Formation energy, mean nearest-neighbour distance and density of crystals of space group P2/m

The formation energy, mean nearest-neighbour distance and density shown below were not measured but calculated, with r2SCAN in GPAW, for 10 crystals of space group P2/m. The mean atomic mass is listed only for comparison, since it can be found from the formula without any calculation.

```
crystal	mean atomic mass (u)	formation energy (eV/atom)	mean nearest-neighbour distance (Å)	density (g/cm³)
Hf2VC3	74	-0.818	2.221	10.8
ZrHf2C3	81	-1.113	2.330	10.5
TaW3Si8	80	-0.313	2.622	9.6
Co2CuPtO4	55	-1.036	1.907	9.1
Ti3Ta2NbC6	56	-0.933	2.174	8.7
Zr6HfTiN8	55	-1.927	2.251	7.9
NiPdIrRuSi8	57	-0.335	2.393	6.4
Ge2Sn4Te3Se3	103	-0.200	3.005	6.2
LiGa2Cd	65	-0.101	2.765	6.1
TiAl	37	-0.368	2.713	3.9
```

There is a clear trend between the mean nearest-neighbour distance and the formation energy. On the whole, the crystals with a larger mean nearest-neighbour distance also show a higher formation energy. Not every pair follows the trend, however. ZrHf2C3 has a larger mean nearest-neighbour distance than Hf2VC3, with 2.330 Å compared with 2.221 Å, but its formation energy of -1.113 eV/atom is lower than the -0.818 eV/atom of Hf2VC3. A second exception comes from Zr6HfTiN8 and Co2CuPtO4. Of the two, Zr6HfTiN8 has the larger mean nearest-neighbour distance, 2.251 Å against 1.907 Å, yet its formation energy of -1.927 eV/atom is lower than the -1.036 eV/atom of Co2CuPtO4. Reading down the column, we find that the mean nearest-neighbour distance is largest for Ge2Sn4Te3Se3, at 3.005 Å, and smallest for Co2CuPtO4, at 1.907 Å. Two crystals can be alike in one property and quite different in another. Hf2VC3 and Zr6HfTiN8 have nearly the same mean nearest-neighbour distance, 2.221 Å and 2.251 Å, but their formation energy differs clearly, at -0.818 eV/atom and -1.927 eV/atom.